Mean nearest-neighbour distance and minimum optical phonon frequency of crystals of space group C2/m

The table below gives the mean nearest-neighbour distance and minimum optical phonon frequency of 7 crystals of space group C2/m, calculated with MACE-MPA-0 in MACE. The column for mean atomic mass follows from each formula alone and is independent of the calculations.

| crystal | mean nearest-neighbour distance (Å) | min. optical phonon at Γ (cm⁻¹) | mean atomic mass (u) |
|---|---|---|---|
| AuPd3Sn4 | 2.7652 | 52.07 | 123.88 |
| Fe4NiPtIr2 | 2.6030 | 73.64 | 107.70 |
| Hf5TiN6 | 2.2403 | 90.65 | 85.36 |
| Co2NiPtSi8 | 2.3298 | 62.78 | 49.69 |
| Zn2GeSn2O8 | 1.9688 | 85.33 | 43.75 |
| NaNiO2 | 2.0390 | 162.87 | 28.42 |
| Mg4SiSnO8 | 1.9190 | 136.52 | 26.57 |

The highest minimum optical phonon frequency in the table belongs to NaNiO2 (162.87 cm⁻¹). The lowest minimum optical phonon frequency belongs to AuPd3Sn4 (52.07 cm⁻¹). The mean atomic mass and the minimum optical phonon frequency broadly move in opposite directions: entries whose mean atomic mass is higher mostly have a minimum optical phonon frequency that is lower. Fe4NiPtIr2 and Co2NiPtSi8 illustrate an exception: the mean atomic mass of Fe4NiPtIr2 (107.70 u) is higher than that of Co2NiPtSi8 (49.69 u), but the minimum optical phonon frequency of Fe4NiPtIr2 (73.64 cm⁻¹) is higher than that of Co2NiPtSi8 (62.78 cm⁻¹).